### Computed Debye temperature, heat capacity at 300 K and density: crystals of three elements

This page collects calculated Debye temperature, heat capacity at 300 K and density for 10 crystals of three elements. The calculations were carried out in VASP 6.6.1 at the r2SCAN level.

| crystal | elastic Debye temperature (K) | isobaric heat capacity at 300 K (J/(K·mol of atoms)) | density (g/cm³) |
|---|---|---|---|
| InNiSn (half-Heusler) | 287.5 | 24.9 | 8.3 |
| CaPbF4 (P4/mmm) | 318.8 | 23.5 | 5.8 |
| AlIn4As5 (I-4m2) | 270.6 | 23.5 | 5.2 |
| Sc3InO (Pm-3m) | 461.2 | 23.2 | 5.0 |
| Ca3PbF8 (Pm-3m) | 390.6 | 22.9 | 4.6 |
| CaCdF4 (P4/mmm) | 404.9 | 22.6 | 4.7 |
| GaIn3N4 (Cm) | 424.9 | 19.2 | 6.7 |
| VAlO4 (Cmcm) | 679.3 | 16.9 | 3.6 |
| GaAl3N4 (Cm) | 844.2 | 15.6 | 4.0 |
| GaB3N4 (P-43m) | 1249.1 | 11.6 | 4.6 |

- Among the listed crystals, the Debye temperature is highest for GaB3N4, at 1249.1 K, and lowest for AlIn4As5, at 270.6 K.
- When the crystals are compared by heat capacity at 300 K, those with the higher values are mostly found to have a lower Debye temperature.
- An exception is found for Sc3InO and CaCdF4: the heat capacity at 300 K of Sc3InO is higher (23.2 J/(K·mol of atoms) against 22.6 J/(K·mol of atoms)), yet its Debye temperature is higher (461.2 K against 404.9 K).
- Among the listed crystals, 3 contain gallium. Their mean Debye temperature is 839.4 K, against 401.8 K for the others.